Calculated mean nearest-neighbour distance, density of states near the Fermi level and work function of films that contain molybdenum

The table lists the mean nearest-neighbour distance, density of states near the Fermi level and work function of 10 films that contain molybdenum, calculated with PBEsol in VASP.

| crystal | crystal structure | film | mean nearest-neighbour distance (Å) | DOS within 0.2 eV of the Fermi level (states/eV per atom) | work function (eV) |
|---|---|---|---|---|---|
| WMo2(010) | Fmmm | 6.7 Å | 2.6571 | 0.90 | 4.86 |
| MoP(11-20) | WC type | 9.6 Å | 2.4055 | 0.89 | 4.61 |
| Pt2Mo(001) | – | 12 Å, Pt at the surface | 2.6963 | 0.83 | 5.57 |
| MoO2(100) | rutile | 11.5 Å | 1.9261 | 0.92 | 4.38 |
| Mo3PC2(10-10) | – | 8 Å, P at the surface | 2.1707 | 0.66 | 5.00 |
| TiMo2(001) | Fmmm | 13.1 Å | 2.6283 | 1.04 | 4.87 |
| RuW2Mo(010) | – | 9 Å, Ru at the surface | 2.6176 | 1.15 | 4.87 |
| IrMo(001) | Pmma | 9.6 Å | 2.6731 | 0.93 | 5.16 |
| Pd8Mo(100) | I4/mmm | 8.2 Å | 2.6637 | 1.21 | 4.99 |
| Ta2W3MoSi3(010) | – | 9 Å, Mo at the surface | 2.5105 | 0.82 | 4.20 |

Crystals with a larger work function tend to have a larger mean nearest-neighbour distance, although not without exception. Although the work function of Mo3PC2(10-10) (5.00 eV) is larger than that of WMo2(010) (4.86 eV), the mean nearest-neighbour distance of Mo3PC2(10-10) (2.1707 Å) is smaller than that of WMo2(010) (2.6571 Å). Mo3PC2(10-10) and Pd8Mo(100) have nearly the same work function (5.00 eV and 4.99 eV) but clearly different values of mean nearest-neighbour distance (2.1707 Å and 2.6637 Å).